# Formation energy, mean nearest-neighbour distance and density for a set of crystals that contain tantalum

Values: formation energy, mean nearest-neighbour distance and density of 14 crystals that contain tantalum, obtained from PBE calculations run in SIESTA. The mean atomic mass follows directly from the formula.

```
crystal             formation energy (eV/atom)  mean atomic mass (u)  mean nearest-neighbour distance (Å)  density (g/cm³)
TaW3 (Cmmm)                              -0.06                183.12                               2.7575            18.27
TiTaGe2 (Amm2)                           -0.26                 93.52                               2.7409             9.21
HfTaV4 (R-3m)                            -0.03                 93.87                               2.6709             9.84
TaAs (I4_1md)                            -0.49                127.94                               2.6317            11.95
Ti2TaPdSi4 (Pmmm)                        -0.39                 61.93                               2.5877             6.85
Ta2SiS (Amm2)                            -0.21                105.51                               2.4588            10.46
Ta3NiSi4 (Pm)                            -0.33                 89.24                               2.4268             9.98
Ba2ScTaO6 (Amm2)                         -3.28                 59.66                               2.1646             6.87
Na3TaNb2O9 (P-3m1)                       -2.61                 38.65                               2.1533             5.09
TaNbAg2O6 (R-3)                          -1.99                 58.56                               2.1022             7.79
Y2TaNbO8 (P-1)                           -3.19                 48.30                               2.0250             6.00
Ta2NbWO8 (P-1)                           -2.43                 63.89                               2.0159             8.98
TaW3O8 (P2/m)                            -2.06                 71.71                               1.9966            10.39
TaVO5 (Cmmm)                             -2.41                 44.56                               1.8425             4.23
```

In most pairs of crystals, the one with the larger mean nearest-neighbour distance also has the higher formation energy. Ba2ScTaO6 goes against this: its mean nearest-neighbour distance is larger than that of TaW3O8 (2.1646 Å against 1.9966 Å), yet its formation energy is lower (-3.28 eV/atom against -2.06 eV/atom).